For 10 crystals of space group Pm-3m, the table shows the Debye temperature and bulk modulus. These were obtained from PET-OMAD-S calculations in UPET 0.3.1. The mean atomic mass in the table was not calculated. It is taken from the formula.

```
crystal   mean atomic mass (u)  elastic Debye temperature (K)  bulk modulus (GPa)
Ta3AlC                     116                          289.0              211.33
YSc3Sb4                     89                          278.6               68.52
Rb3AgBr4                    85                          146.3               21.61
La4PS3                      85                          266.3               94.72
Cd3PbS4                     84                          261.6               67.28
CsK3Br4                     71                          147.7               13.31
GaCu3N                      55                          277.4              128.56
Sc4SN3                      32                          800.9              165.27
Ti4CN3                      31                          905.9              280.25
Na4H3I                      28                          278.1               17.31
```

Crystals with a higher bulk modulus mostly have a higher Debye temperature as well. There are exceptions. La4PS3 does not fit the pattern when set beside Na4H3I. Its bulk modulus is higher (94.72 GPa against 17.31 GPa). Its Debye temperature is lower (266.3 K against 278.1 K). The bulk modulus averages 191.36 GPa over the 3 crystals that contain nitrogen. Over the rest it averages 70.58 GPa. Of all crystals in the table, Ti4CN3 has the highest bulk modulus, at 280.25 GPa. The lowest bulk modulus belongs to CsK3Br4, at 13.31 GPa.